### Maximum zone-centre phonon frequency without LO shift, minimum direct gap and refractive index across crystals with the cubic perovskite structure

Below are maximum zone-centre phonon frequency without LO shift, minimum direct gap and refractive index of 8 crystals with the cubic perovskite structure, calculated with PBEsol using Quantum ESPRESSO.

| crystal | max. phonon at Γ, no LO shift (cm⁻¹) | minimum direct gap (eV) | long-wavelength refractive index |
|---|---|---|---|
| BaZrO3 | 498.91 | 3.4 | 2.2 |
| BaLiF3 | 381.10 | 6.6 | 1.6 |
| TaAgO3 | 565.06 | 2.2 | 2.6 |
| CsSrBr3 | 173.86 | 4.4 | 1.7 |
| LiTaO3 | 615.70 | 3.1 | 2.3 |
| CaTiO3 | 587.16 | 2.3 | 2.5 |
| SrHfO3 | 597.48 | 4.1 | 2.1 |
| HfGeO3 | 657.91 | 1.8 | 2.9 |

The minimum direct gap ranges from 1.8 eV for HfGeO3 to 6.6 eV for BaLiF3. Sorted by the refractive index, the crystals come out in exactly the reverse order of sorting by the minimum direct gap, with no exceptions.